The table below lists volume per atom and Fermi velocity for 10 crystals that contain sulfur, calculated with WC in GPAW.

| crystal | volume per atom (Å³) | mean Fermi velocity (×10⁵ m/s) |
|---|---|---|
| WS3 (ReO3 type) | 25.068 | 5.444 |
| CeS (rock salt) | 22.178 | 1.065 |
| SnSF2 (P4/mmm) | 21.013 | 1.698 |
| YS (rock salt) | 20.331 | 8.924 |
| NbS (zinc blende) | 20.150 | 3.937 |
| ZrS2 (fluorite) | 19.765 | 3.407 |
| PtGeTeS (R3m) | 19.688 | 8.351 |
| Zn2SeS (R-3m) | 17.080 | 4.060 |
| NbS (NiAs type) | 15.422 | 3.139 |
| Ni2SeS (R-3m) | 13.694 | 4.964 |

Volume per atom and Fermi velocity show no clear relation in this table. The volume per atom of ZrS2 (19.765 Å³) is close to that of PtGeTeS (19.688 Å³). Their Fermi velocity values, 3.407 ×10⁵ m/s and 8.351 ×10⁵ m/s, are not.